The table below collects the maximum shift of a host atom, maximum atomic spin moment and defect formation energy for 12 point defects in crystals that contain iron. Every value comes from a PBEsol calculation carried out in the unnamed plane-wave code.

```
crystal    crystal structure                                                       defect  max. shift of a host atom (Å)  max. spin moment of an atom (μB)  defect formation energy (eV)
InFe3O6                   R3                   Fe vacancy (site 2 of 3), cell of 39 atoms                           0.14                               3.5                         1.670
BiFeO3                   R3c                                 Fe vacancy, cell of 39 atoms                           0.27                               3.4                         2.224
CaFeSeO                 Pnma                            Fe interstitial, cell of 33 atoms                           0.84                               2.9                         2.489
Fe4Co3Pd               Im-3m                                 Fe vacancy, cell of 31 atoms                           0.32                               2.8                         0.921
GaFe3Co4              P4/mmm                   Fe vacancy (site 3 of 3), cell of 31 atoms                           0.04                               2.8                         2.132
Ga5Fe3Co8               R-3m                   Fe vacancy (site 1 of 2), cell of 47 atoms                           0.05                               2.7                         2.124
FeNi                    Fmmm  Ni-on-Fe antisite (next to 6 Fe and 6 Ni), cell of 32 atoms                           0.02                               2.6                        −0.229
FeCoNi                  I4mm                                 Co vacancy, cell of 26 atoms                           0.02                               2.6                         1.766
GaFe6Bi                P-6m2                   Fe vacancy (site 1 of 2), cell of 23 atoms                           0.20                               2.3                         0.694
KFe2As2               I4/mmm                          As-on-Fe antisite, cell of 25 atoms                           0.34                               1.5                         1.291
FeCoB2                Pmn2_1                                 Fe vacancy, cell of 31 atoms                           0.10                               1.3                         1.849
FeP                     Pnma                             N interstitial, cell of 33 atoms                           0.52                               0.5                         2.648
```

Of all entries, the Fe vacancy in InFe3O6 has the largest maximum atomic spin moment, at 3.5 μB, while the N interstitial in FeP has the smallest maximum atomic spin moment, at 0.5 μB. There is no evident connection between the defect formation energy and the maximum atomic spin moment of the crystals listed here. The 3 crystals that contain oxygen have a mean maximum atomic spin moment of 3.3 μB, compared with 2.1 μB for the rest.

Defect energies in this data set are for neutral defects, with atoms exchanged with the pure elements.